Calculations with VASP at the revPBE level have now been completed for 10 crystals of two elements, and the table gives their volume per atom and density. Only the mean atomic mass does not come from the calculations, since it follows directly from the formula.

```
crystal,structure,mean atomic mass (u),volume per atom (Å³),density (g/cm³)
DyAs,rock salt,119,25.13,7.84
GaF,zinc blende,44,23.99,3.07
AlAs,zinc blende,51,23.92,3.54
MgS,zinc blende,28,23.59,1.98
NbTe,WC type,110,22.02,8.31
InP,rock salt,73,21.61,5.60
TiSi2,Fddd,35,14.34,4.02
ZrO2,P2_1/c,41,12.21,5.59
HfO2,P4_2/nmc,70,11.44,10.18
HfO2,fluorite,70,11.03,10.56
```

Ranked by density, HfO2 (fluorite) stands at the top with 10.56 g/cm³ and MgS at the bottom with 1.98 g/cm³. With some exceptions, the crystals whose mean atomic mass is higher also show a higher density. The trend does not hold for DyAs and HfO2 (fluorite). Although DyAs has the higher mean atomic mass (119 u against 70 u), its density is lower: 7.84 g/cm³ against 10.56 g/cm³. Despite heavier atoms, DyAs is less dense than HfO2 (fluorite). Each atom of DyAs occupies 25.13 Å³, each of HfO2 (fluorite) only 11.03 Å³, and with density being mean atomic mass over volume per atom, this explains the result.